The surface energy, work function and density of states near the Fermi level of 13 films that contain nickel were computed with PBE in GPAW. The table collects the results.

| crystal | crystal structure | film | surface energy (J/m²) | work function (eV) | DOS within 0.2 eV of the Fermi level (states/eV per atom) |
|---|---|---|---|---|---|
| NiPt(11-20) | R-3m | 5.4 Å | 2.0 | 5.0 | 1.829 |
| VNiF(11-20) | R3m | 3.9 Å | 1.3 | 4.1 | 1.304 |
| Ni3Si(111) | Cu3Au type | 4.0 Å | 1.8 | 5.0 | 1.180 |
| Ti2CoNiSi2(100) | Pmn2_1 | 5.5 Å | 2.5 | 4.5 | 1.032 |
| SrNi2As2(100) | I4/mmm | 4.2 Å | 0.7 | 4.6 | 0.740 |
| AlNi(110) | CsCl type | 4.1 Å | 1.6 | 4.8 | 0.739 |
| Fe3Co2Ni(110) | P4/mmm | 6.1 Å | 2.1 | 4.8 | 0.738 |
| Ni2Ge(10-10) | P6_3/mmc | 14.0 Å | 1.5 | 4.7 | 0.715 |
| CoNiSiGe(001) | P2_1/m | 5.9 Å | 1.6 | 4.3 | 0.678 |
| HfNi2Sb(10-10) | P6_3/mmc | 11.0 Å | 2.0 | 3.8 | 0.659 |
| TaNi2(110) | I4/mmm | 9.0 Å | 2.1 | 4.7 | 0.626 |
| NiAs2(111) | fluorite | 10.2 Å | 0.6 | 4.8 | 0.457 |
| NiPdSi2(010) | P2_1/m | 5.1 Å | 1.4 | 4.5 | 0.373 |

Ti2CoNiSi2(100) has the highest surface energy, at 2.5 J/m², and NiAs2(111) the lowest, at 0.6 J/m². No clear relation between the density of states near the Fermi level and the surface energy is apparent in these data. Averaged over the 3 crystals that contain cobalt, the surface energy is 2.1 J/m². The other crystals average 1.5 J/m².